We calculate the defect formation energy, density of states near the Fermi level and outward shift of the neighbours of 12 point defects in crystals that contain silicon with PBEsol, using the unnamed code, and collect the results in the table below.

| crystal | crystal structure | defect | defect formation energy (eV) | DOS within 0.4 eV of the Fermi level (states/eV per atom) | mean outward shift of neighbours (Å) |
|---|---|---|---|---|---|
| YAlRu3Si | P-6m2 | Ru-on-Al antisite, cell of 36 atoms | 1.99 | 0.93 | -0.01 |
| Ti3CoNi4Si4 | Pm | Ni vacancy (site 2 of 4), cell of 23 atoms | 2.44 | 0.80 | -0.03 |
| Zr2PtIr3Si4 | P-4m2 | Pt-on-Ir antisite (5-fold site), cell of 30 atoms | -0.16 | 0.37 | 0.02 |
| ZrTiSi2 | Pmn2_1 | Zr-on-Ti antisite, cell of 32 atoms | -0.19 | 0.35 | 0.05 |
| TiPd5Si | P4/mmm | Pd-on-Si antisite, cell of 28 atoms | 3.37 | 0.35 | 0.09 |
| CoNi3Si3Ge | Pm | Ge-on-Ni antisite (next to 2 Co, 2 Ge, 2 Ni and 4 Si), cell of 32 atoms | 2.76 | 0.34 | 0.06 |
| BaPtSi3 | I4mm | Si vacancy (5-fold site), cell of 24 atoms | 1.57 | 0.33 | 0.32 |
| Ta2W3Si5Ge5 | Cm | Si vacancy (next to 3 Ge, 2 Si, 1 Ta and 4 W), cell of 44 atoms | 2.49 | 0.27 | -0.02 |
| Pt2SiGe | Pm | Ge-on-Si antisite (site 4 of 4), cell of 32 atoms | 0.46 | 0.26 | 0.05 |
| SiGeSn2 | P3m1 | Sn-on-Ge antisite (next to 1 Ge and 3 Sn), cell of 32 atoms | 0.25 | 0.15 | 0.11 |
| Si7C | Cm | C-on-Si antisite (site 7 of 7), −0.75% biaxial strain in the (001) plane, cell of 32 atoms | 1.55 | 0.10 | -0.32 |
| Si6GeC5 | Cm | C-on-Si antisite (site 3 of 6), cell of 36 atoms | 3.30 | 0.09 | -0.25 |

The outward shift of the neighbours does not follow the density of states near the Fermi level in any clear way across these crystals. The largest value of the density of states near the Fermi level belongs to the Ru-on-Al antisite in YAlRu3Si (0.93 states/eV per atom) and the smallest to the C-on-Si antisite in Si6GeC5 (0.09 states/eV per atom). The mean density of states near the Fermi level is 0.22 states/eV per atom among the 5 crystals that contain germanium and 0.46 states/eV per atom among the others. We treat all defects as neutral and compute their energies for atoms exchanged with the pure elements.